# The maximum shift of a host atom and defect formation energy of point defects in crystals that contain phosphorus from calculation

The calculations used PBE as implemented in Quantum ESPRESSO 7.5. They were carried out for 16 point defects in crystals that contain phosphorus. The table gives the resulting maximum shift of a host atom and defect formation energy.

```
crystal    crystal structure                                             defect  max. shift of a host atom (Å)  defect formation energy (eV)
AlIn5P6                P-4m2  Al-on-In antisite (site 3 of 3), cell of 24 atoms                           0.16                          -0.7
SrIn2P2             P6_3/mmc                  Li interstitial, cell of 31 atoms                           0.11                           0.1
Al2Ga3P5                 R3m  Ga-on-Al antisite (site 2 of 2), cell of 30 atoms                           0.01                           0.4
B2PN                     R3m  B vacancy (next to 3 N and 1 P), cell of 27 atoms                           0.40                           0.7
Ga2PN                   P3m1          P vacancy (site 1 of 3), cell of 35 atoms                           0.31                           1.6
Al5BP6                    Cm                  Al interstitial, cell of 37 atoms                           1.92                           1.7
GaAlP2                 P-4m2                   H interstitial, cell of 33 atoms                           0.46                           1.9
In2AsP                 P-4m2                 P-on-In antisite, cell of 32 atoms                           0.16                           2.0
In5SbP4                  R3m          P vacancy (site 1 of 4), cell of 29 atoms                           0.38                           2.3
InP              zinc blende                 P-on-In antisite, cell of 32 atoms                           0.13                           2.7
Al3AsP2                 P3m1   P-on-Al antisite (next to 4 P), cell of 24 atoms                           0.08                           2.8
Ga3As2P                 P3m1         As vacancy (site 1 of 2), cell of 23 atoms                           0.57                           2.9
Nb4CoP                P4/mcc                        P vacancy, cell of 23 atoms                           0.16                           3.1
AlP              zinc blende                       Al vacancy, cell of 53 atoms                           0.03                           3.7
LiFePHO5                 P-1          O vacancy (site 1 of 5), cell of 35 atoms                           1.23                           3.9
Al2Ga4PN5               P3m1          N vacancy (site 5 of 5), cell of 35 atoms                           0.30                           4.9
```

Sorting the crystals by defect formation energy does not put them in any clear order of maximum shift of a host atom.

Each defect is neutral. Its energy counts exchanged atoms against the pure elements.